Calculated band gap, effective hole mass and formation energy are given for 16 crystals of space group C2. The calculations were done with PBE in CP2K.

| crystal | band gap (eV) | hole mass (mₑ) | formation energy (eV/atom) |
|---|---|---|---|
| Hg4GeSnSe8 | 0.347 | 0.153 | -0.2532 |
| Hf3Ge3N8 | 1.772 | 1.039 | -0.7530 |
| Sn2TeS3 | 1.257 | 1.134 | -0.2360 |
| Na6TeSCl2 | 2.066 | 1.312 | -1.2349 |
| K6TaNbS16 | 0.664 | 1.736 | -0.8112 |
| YScAl3GaN6 | 1.763 | 0.492 | -1.1393 |
| Cd6TeSe3S2 | 0.512 | 0.171 | -0.6516 |
| Zr3Hf3Si2O16 | 4.153 | 2.270 | -3.2809 |
| LiTaNbAgO6 | 2.372 | 2.418 | -2.2684 |
| Na2AlInSi4O12 | 4.185 | 2.703 | -2.5740 |
| Y2TaNbO8 | 3.615 | 1.831 | -3.2431 |
| YScTa2O8 | 3.774 | 2.152 | -3.2427 |
| LuYTa2O8 | 4.022 | 1.893 | -3.2951 |
| Al2B3As5 | 1.022 | 0.234 | -0.0527 |
| Si5Ge6Sn | 0.464 | 0.104 | 0.0659 |
| Lu2TaNbO8 | 3.553 | 1.805 | -3.2010 |

On the whole, the effective hole mass is larger in crystals whose band gap is larger. The trend is not without exceptions. Against this tendency, the effective hole mass of Hf3Ge3N8 (1.039 mₑ) is smaller than that of K6TaNbS16 (1.736 mₑ), although Hf3Ge3N8 has a larger band gap (1.772 eV against 0.664 eV).

The tendency is likewise broken by LuYTa2O8 and LiTaNbAgO6. For LuYTa2O8, a band gap of 4.022 eV is obtained. For LiTaNbAgO6, 2.372 eV is obtained. So LuYTa2O8 has the larger band gap. Its effective hole mass of 1.893 mₑ is still smaller than that of LiTaNbAgO6 (2.418 mₑ). A mean effective hole mass of 2.153 mₑ is obtained for the 7 crystals that contain oxygen. The remaining crystals give 0.708 mₑ.